Calculated refractive indices at 589 nm with excitons for crystals of three elements

Using VASP 6.6.1 at the HSE06+BSE level, we computed the refractive indices at 589 nm with excitons of 18 crystals of three elements. The table collects these results. The crystal structures had been relaxed with PBEsol before these calculations. Unlike the other values, the mean atomic mass needs no calculation beyond the formula.

```
crystal           refractive index at 589 nm, with excitons  mean atomic mass (u)
Mg2GeO4 (I-42d)                                        1.75                    26
ZrHfO4 (P2_1/m)                                        1.86                    56
Zn2GeO4 (I-42d)                                        1.94                    38
KTaO3 (R-3)                                            1.95                    54
BaMg2O3 (Immm)                                         2.02                    39
Ba2SnO4 (I4/mmm)                                       2.11                    65
MgNb2O6 (C2/m)                                         2.17                    34
HfZnO3 (R-3)                                           2.17                    58
LiTaO3 (R3c)                                           2.23                    47
KTaO3 (Cmmm)                                           2.24                    54
YCO (C2/m)                                             2.27                    39
Zr3HfO8 (I-42m)                                        2.30                    48
TiZnO3 (R-3)                                           2.42                    32
BaTiO3 (Amm2)                                          2.45                    47
ScAlN2 (Pmc2_1)                                        2.49                    25
ScGaN2 (Pmc2_1)                                        2.54                    36
PbTiO3 (Amm2)                                          2.77                    61
AlInS2 (Pmn2_1)                                        3.24                    51
```

We looked for a link between the refractive index at 589 nm with excitons and the mean atomic mass in this table and found none that is clear. Although BaTiO3 and ScAlN2 agree closely in refractive index at 589 nm with excitons (2.45 and 2.49), the mean atomic mass of BaTiO3 is 47 u and that of ScAlN2 is 25 u. The refractive index at 589 nm with excitons ranges from 1.75 for Mg2GeO4 to 3.24 for AlInS2.